### Crystals of the Cu3Au type: Fermi velocity and mean nearest-neighbour distance

For 14 crystals of the Cu3Au type, the following table gives the Fermi velocity and mean nearest-neighbour distance as calculated with r2SCAN+rVV10 in VASP.

<table>
<tr><th>crystal</th><th>mean Fermi velocity (×10⁵ m/s)</th><th>mean nearest-neighbour distance (Å)</th></tr>
<tr><td>Zn3Sb</td><td>12.71</td><td>2.9438</td></tr>
<tr><td>Au3Pd</td><td>9.11</td><td>2.8675</td></tr>
<tr><td>YAl3</td><td>8.60</td><td>2.9941</td></tr>
<tr><td>LaPd3</td><td>7.76</td><td>2.9591</td></tr>
<tr><td>YTl3</td><td>7.51</td><td>3.3276</td></tr>
<tr><td>NbIr3</td><td>6.44</td><td>2.7620</td></tr>
<tr><td>TaZn3</td><td>6.27</td><td>2.7422</td></tr>
<tr><td>VIr3</td><td>5.19</td><td>2.6943</td></tr>
<tr><td>FePd3</td><td>3.69</td><td>2.7219</td></tr>
<tr><td>Pt3Sn</td><td>3.26</td><td>2.8392</td></tr>
<tr><td>Ni3Pt</td><td>2.50</td><td>2.5553</td></tr>
<tr><td>Ti3Ag</td><td>1.63</td><td>2.8760</td></tr>
<tr><td>Ni3Si</td><td>1.57</td><td>2.4456</td></tr>
<tr><td>Ni3Ge</td><td>1.52</td><td>2.4920</td></tr>
</table>

- The mean nearest-neighbour distance ranges from 2.4456 Å for Ni3Si up to 3.3276 Å for YTl3.
- As a rule of thumb, the mean nearest-neighbour distance tends to be larger where the Fermi velocity is higher. There are exceptions.
- Not all crystals follow this pattern. The Fermi velocity is higher for TaZn3 (6.27 ×10⁵ m/s) than for Ti3Ag (1.63 ×10⁵ m/s), whereas the mean nearest-neighbour distance of TaZn3 (2.7422 Å) is smaller than that of Ti3Ag (2.8760 Å).